For 7 crystals of space group P-31m that contain nitrogen, I calculated the mean nearest-neighbour distance and lattice parameter c with SevenNet-0 in SevenNet 0.13.0, and the results are in the table below.

| crystal | mean nearest-neighbour distance (Å) | c (Å) |
|---|---|---|
| Nb2N | 2.17 | 4.997 |
| Nb6CN2 | 2.19 | 5.026 |
| Nb6C5N | 2.24 | 5.378 |
| V2N | 2.00 | 4.549 |
| Fe2N | 1.91 | 4.330 |
| Ta6CN2 | 2.18 | 4.983 |
| V6CN2 | 2.01 | 4.571 |

In terms of lattice parameter c, the range runs from 4.330 Å for Fe2N up to 5.378 Å for Nb6C5N. On the whole, the mean nearest-neighbour distance rises with the lattice parameter c in this table. Compare Nb2N with Ta6CN2. The lattice parameter c of Nb2N is larger (4.997 Å against 4.983 Å), and still its mean nearest-neighbour distance of 2.17 Å is smaller than that of Ta6CN2, which is 2.18 Å. Taking the 3 crystals that contain niobium, the mean lattice parameter c is 5.134 Å, against 4.608 Å for the rest. There is no steady trend in the lattice parameter c down the group in V6CN2 4.571 Å, Nb6CN2 5.026 Å, Ta6CN2 4.983 Å.